Calculated mean nearest-neighbour distance, band gap, formation energy and density for crystals of space group P3m1 that contain fluorine

I calculated the mean nearest-neighbour distance, band gap, formation energy and density of 10 crystals of space group P3m1 that contain fluorine with PBEsol in Quantum ESPRESSO 7.5, and the results are in the table below.

| crystal | mean nearest-neighbour distance (Å) | band gap (eV) | formation energy (eV/atom) | density (g/cm³) |
|---|---|---|---|---|
| CsKGeF6 | 2.053 | 6.0 | −2.78 | 3.8 |
| MgCuNF | 1.868 | 0.0 | −0.66 | 3.8 |
| MgZnNF | 1.939 | 0.0 | −1.06 | 3.8 |
| CsKSnF6 | 2.194 | 5.5 | −2.75 | 4.3 |
| MgHgNF | 2.000 | 0.0 | −0.78 | 6.7 |
| CsRbHfF6 | 2.219 | 7.3 | −3.48 | 5.1 |
| BaSrPbF6 | 2.521 | 4.8 | −3.39 | 5.8 |
| CsHfTlF6 | 2.200 | 5.9 | −3.21 | 6.4 |
| MgCdNF | 2.046 | 0.0 | −0.96 | 4.6 |
| CsRbTiF6 | 2.138 | 5.0 | −3.30 | 4.1 |

The band gap and the formation energy mostly move in opposite directions here: when the band gap is larger, the formation energy tends to be lower. CsKGeF6 and BaSrPbF6 go against this. The band gap of CsKGeF6 is larger (6.0 eV against 4.8 eV), but its formation energy is higher than that of BaSrPbF6 (−2.78 eV/atom against −3.39 eV/atom).